**Table of effective electron mass and elastic constant C12 for crystals that contain chlorine**

Each row is one of 11 crystals that contain chlorine. The columns give the effective electron mass and elastic constant C12. These are calculated values, obtained with PBEsol in VASP 6.6.1.

| crystal | structure | electron mass (mₑ) | C12 (GPa) |
|---|---|---|---|
| CsCl | rock salt | 0.40 | 5.06 |
| KCl | rock salt | 0.44 | 6.12 |
| Cs3RbI3Cl | R-3m | 0.35 | 8.35 |
| CsPbBrCl2 | P4/mmm | 0.20 | 8.59 |
| Rb3BrCl2 | P-3m1 | 0.40 | 8.83 |
| Na3LiCl4 | P-43m | 0.48 | 18.40 |
| K2Na3Cl5 | I4/mmm | 0.42 | 19.88 |
| CsZnCl3 | cubic perovskite | 0.21 | 29.43 |
| Ag3SCl | R3 | 0.24 | 60.25 |
| LaSc2S4Cl | P4/mmm | 0.69 | 62.51 |
| LuBi2ClO4 | P4/mmm | 0.25 | 101.90 |

The largest effective electron mass belongs to LaSc2S4Cl (0.69 mₑ). The smallest effective electron mass belongs to CsPbBrCl2 (0.20 mₑ). The effective electron mass does not follow the elastic constant C12 in any clear way in these data. For the 4 crystals that contain caesium, the effective electron mass averages 0.29 mₑ. For the remaining crystals it averages 0.42 mₑ.